Table of layer spacing, maximum atomic spin moment and density of states near the Fermi level across sheets that contain vanadium

This memo covers 9 sheets that contain vanadium. Their layer spacing, maximum atomic spin moment and density of states near the Fermi level come from rev-vdW-DF2 calculations run in VASP and are given in the table that follows.

```
crystal   layer spacing (Å)  max. spin moment of an atom (μB)  DOS within 0.2 eV of the Fermi level (states/eV per atom)
VFeBr6                6.001                               3.6                                                       1.47
VFe2Se4               6.253                               2.3                                                       0.68
VClO                  7.856                               1.9                                                       0.78
VCl3                  5.767                               1.8                                                       0.97
HfVTe4                6.626                               1.4                                                       0.53
HfVSe4                6.103                               1.2                                                       0.47
VSnSe2S2              5.811                               0.8                                                       0.45
VS2                   5.962                               0.8                                                       0.49
VSnSe4                5.883                               0.4                                                       0.44
```

The maximum atomic spin moment spans a range from 0.4 μB for VSnSe4 up to 3.6 μB for VFeBr6. Sorting by maximum atomic spin moment and by density of states near the Fermi level gives broadly similar orders, since crystals with a larger maximum atomic spin moment tend to have a higher density of states near the Fermi level. When VFe2Se4 and VCl3 are compared, the tendency is reversed: VFe2Se4 has the larger maximum atomic spin moment, 2.3 μB against 1.8 μB, yet its density of states near the Fermi level is lower, 0.68 states/eV per atom against 0.97 states/eV per atom.